We calculated the work function and density of states near the Fermi level of 8 films with (101) faces with PBEsol, using GPAW 26.7.0, and list them in the table. All structures had been relaxed with PBE before the properties were calculated with a different method.

```
crystal,crystal structure,film,work function (eV),DOS within 0.2 eV of the Fermi level (states/eV per atom)
CuO(101),P4_2/mmc,10.2 Å,5.135,0.605
TaSi2(101),I4/mmm,9.1 Å,4.894,0.510
AgAu(101),P4/mmm,12.0 Å,4.879,0.286
BaRu2As2(101),I4/mmm,11.9 Å,4.239,0.679
ZnIn2(101),I4/mcm,10.9 Å,4.082,0.495
RhPb2(101),I4/mcm,11.2 Å,4.073,0.675
ZrH(101),P4_2/mmc,10.9 Å,3.949,0.766
Hf2Ga(101),I4/mcm,8.3 Å,3.799,0.982
```

The highest density of states near the Fermi level belongs to Hf2Ga(101) (0.982 states/eV per atom) and the lowest to AgAu(101) (0.286 states/eV per atom). Crystals with a higher density of states near the Fermi level tend to have a smaller work function. Not every pair fits, however. Compared with AgAu(101), CuO(101) has the higher density of states near the Fermi level, 0.605 states/eV per atom against 0.286 states/eV per atom, and still its work function of 5.135 eV is larger than the 4.879 eV of AgAu(101).